Below are the change in volume per atom and distance to the site's neighbours of 13 point defects in crystals that contain carbon, all calculated with PET-OMat-S using UPET.

```
crystal,crystal structure,defect,change in volume (%),mean distance to neighbours (Å)
Si2C3,I-4m2,8.33% B,2.1,1.9369
TiSi2C3,P6_3mc,16.7% N,-1.6,1.9534
V3Al3C4O4,Pm,12.5% F,0.4,2.0530
Ti3CN2,Immm,"Hf-doped, cell of 30 atoms",1.7,2.1933
Ti3NbCN3,R3m,8.33% O,0.2,2.2188
Ta4AlC3,P6_3/mmc,4.17% Ti,-0.3,2.2231
TaNbC2,P-6m2,11.1% Hf,0.6,2.3446
ZrHf2C2,R-3m,"B-doped, cell of 35 atoms",0.7,2.3628
TaNbC,P2/m,"25% Cl, +1% biaxial strain in the (001) plane",4.0,2.3859
VInC2,R3m,25% P,13.5,2.4042
Hf4C3N,R-3m,"S-doped, cell of 32 atoms",2.2,2.4551
NbC,rock salt,"P-doped, cell of 32 atoms",3.1,2.4583
Cr2AlC,P6_3/mmc,"Pb-doped, cell of 32 atoms",3.0,2.8256
```

The change in volume per atom and the distance to the site's neighbours tend to move together in this set: crystals with a larger change in volume per atom usually have a larger distance to the site's neighbours. Si2C3 with 8.33% B does not follow this: its change in volume per atom is larger than that of Ta4AlC3 with 4.17% Ti (2.1 % against −0.3 %), yet its distance to the site's neighbours is smaller (1.9369 Å against 2.2231 Å).

Averaged over the 3 crystals that contain titanium, the distance to the site's neighbours is 2.1218 Å. For the rest it is 2.3449 Å. At the top of the distance to the site's neighbours range is Pb-doped Cr2AlC with 2.8256 Å, and at the bottom is Si2C3 with 8.33% B with 1.9369 Å.